# Table of lattice parameter c, minimum direct gap, elastic constant C33 and elastic constant C44 for crystals of the CdI2 type

Using VASP with rev-vdW-DF2, the lattice parameter c, minimum direct gap, elastic constant C33 and elastic constant C44 were computed for 9 crystals of the CdI2 type. The table below summarises the results.

```
crystal   c (Å)  minimum direct gap (eV)  C33 (GPa)  C44 (GPa)
SnBr2    6.3040                      1.9         19       7.39
PtS2     4.8818                      0.7         28      36.34
ZrS2     5.8089                      1.5         41      11.13
HfSe2    6.1663                      1.4         40      12.49
MgI2     6.8509                      3.6         23       5.95
PdO2     4.1735                      1.3         43      18.83
HfS2     5.8273                      1.8         40      11.39
MgCl2    5.8042                      5.4         25       5.49
ZrSe2    6.1402                      1.0         41      12.79
```

Of the crystals in the table, MgCl2 had the largest minimum direct gap, at 5.4 eV, and PtS2 the smallest, at 0.7 eV. A lower elastic constant C44 was usually found in the crystals whose minimum direct gap was larger. Compared with ZrSe2, PdO2 had a larger minimum direct gap, 1.3 eV against 1.0 eV, and yet a higher elastic constant C44, 18.83 GPa against 12.79 GPa, contrary to the tendency.